**Maximum zone-centre phonon frequency without LO shift, bulk modulus and Debye temperature of crystals of four elements**

Below are maximum zone-centre phonon frequency without LO shift, bulk modulus and Debye temperature for 12 crystals of four elements. All numbers come from Stillinger-Weber calculations run in LAMMPS.

\begin{tabular}{lrrr}
\hline
crystal & max. phonon at Γ, no LO shift (cm⁻¹) & bulk modulus (GPa) & elastic Debye temperature (K) \\
\hline
Zn3Cd2Se4S (R3m) & 422.90 & 64 & 284.4 \\
Cd2Hg6SeS7 (Cm) & 365.59 & 64 & 221.8 \\
CdHg2Se2S (Imm2) & 351.19 & 56 & 204.8 \\
ZnCdHg2Te4 (P-42m) & 248.93 & 45 & 164.8 \\
Zn2Cd4SeS5 (P3m1) & 443.13 & 72 & 322.6 \\
Cd4Te2SeS (Pm) & 339.20 & 48 & 225.7 \\
Cd2Hg2Te3Se (R3m) & 219.46 & 45 & 168.8 \\
Zn4Hg2Te3Se3 (P3m1) & 312.64 & 59 & 204.3 \\
ZnCd2HgS4 (P3m1) & 444.57 & 73 & 296.2 \\
Zn3Cd3Te5Se (P3m1) & 287.55 & 51 & 209.4 \\
Cd5TeSe2S2 (I-4m2) & 372.35 & 53 & 258.9 \\
Cd3TeSeS (P3m1) & 350.66 & 50 & 240.6 \\
\hline
\end{tabular}

Of all entries, ZnCd2HgS4 has the highest maximum zone-centre phonon frequency without LO shift (444.57 cm⁻¹) and Cd2Hg2Te3Se the lowest (219.46 cm⁻¹). The maximum zone-centre phonon frequency without LO shift mostly follows the Debye temperature: the higher the one, the higher the other, with some exceptions. Cd4Te2SeS and CdHg2Se2S go against this: Cd4Te2SeS has the higher Debye temperature (225.7 K against 204.8 K), yet its maximum zone-centre phonon frequency without LO shift is lower, 339.20 cm⁻¹ against 351.19 cm⁻¹. Averaged over the 8 crystals that contain sulfur, the maximum zone-centre phonon frequency without LO shift is 386.20 cm⁻¹, against 267.14 cm⁻¹ for the rest.

Not all of these crystals are known to be makeable. The calculations do not tell, and some exist only on paper.